### Calculated change in volume per atom and density of states near the Fermi level of point defects in crystals that contain nickel

Using PBEsol in VASP, we obtain the change in volume per atom and density of states near the Fermi level of 17 point defects in crystals that contain nickel. The table below lists the results.

```
crystal,crystal structure,defect,change in volume (%),DOS within 0.4 eV of the Fermi level (states/eV per atom)
NiAs2,Pnnm,12.5% Al,3.0,0.367
ZrAlNi,P-62m,11.1% Au,2.2,0.576
Al4Co2NiIr,Pmmm,12.5% Cu,0.8,0.431
Co2Ni2WSi7,R3m,14.3% Ga,1.0,0.282
Ni3PdSi4,Pm,12.5% In,4.1,0.289
AlNi,P3m1,8.33% Fe,0.3,0.639
LaFeNi4,P-6m2,12.5% Co,-0.1,1.163
Al3CoNi,R3m,14.3% Zn,1.3,0.784
Fe2Co6NiSi3,P-3m1,11.1% Ge,0.5,0.864
MgNiH2,P4/mmm,"12.5% Zn, +1% biaxial strain in the (001) plane",4.7,0.184
HfNiSi2,Pmn2_1,25% Pd,2.7,0.311
TiNiSi2,P4/mmm,"Sc-doped, cell of 32 atoms",1.2,0.502
ZrNi2,cubic Laves,6.25% Fe,-0.2,1.026
NiPtSi,P-62m,"As-doped, cell of 27 atoms",0.8,0.243
NiSi,P2_13,25% Au,13.8,0.395
NiPd,R-3m,6.25% Co,0.1,1.441
LaNi2As2,P4/nmm,"Zn-doped, cell of 30 atoms",1.1,0.436
```

The density of states near the Fermi level is highest for NiPd with 6.25% Co, at 1.441 states/eV per atom, and lowest for MgNiH2 with 12.5% Zn, at 0.184 states/eV per atom. Crystals with a larger change in volume per atom tend to have a lower density of states near the Fermi level, though the relation is not strict. Compared with As-doped NiPtSi, ZrAlNi with 11.1% Au has a larger change in volume per atom, 2.2 % against 0.8 %, but a density of states near the Fermi level that is higher, 0.576 states/eV per atom against 0.243 states/eV per atom.